Formation energy, band gap, density and volume per atom of crystals of space group C2/c that contain germanium

For 7 crystals of space group C2/c that contain germanium, the table gives formation energy, band gap, density and volume per atom as calculated with PBE in GPAW.

| crystal | formation energy (eV/atom) | band gap (eV) | density (g/cm³) | volume per atom (Å³) |
|---|---|---|---|---|
| Si2Ge | 0.03 | 0.406 | 3.314 | 21.5 |
| SiGe2SnO8 | -1.78 | 1.467 | 5.829 | 10.0 |
| TiSiGe | -0.47 | 0.000 | 5.422 | 15.2 |
| GeSnO3 | -1.41 | 1.282 | 5.144 | 15.5 |
| Si5Ge3 | 0.02 | 0.592 | 3.432 | 21.7 |
| Cu2GeO2 | -0.67 | 1.177 | 5.760 | 13.4 |
| NaLiGe2 | 0.04 | 0.214 | 2.705 | 26.9 |

On the whole, the crystals with a larger volume per atom are those with a lower density, with some exceptions. Against the trend, the density of Si5Ge3 (3.432 g/cm³) is higher than that of Si2Ge (3.314 g/cm³), even though the volume per atom of Si5Ge3 is larger, 21.7 Å³ against 21.5 Å³. Density equals mean atomic mass divided by volume per atom. Si5Ge3 has the larger volume per atom, but its atoms average 44.8 u against 42.9 u for Si2Ge, which makes Si5Ge3 the denser of the two.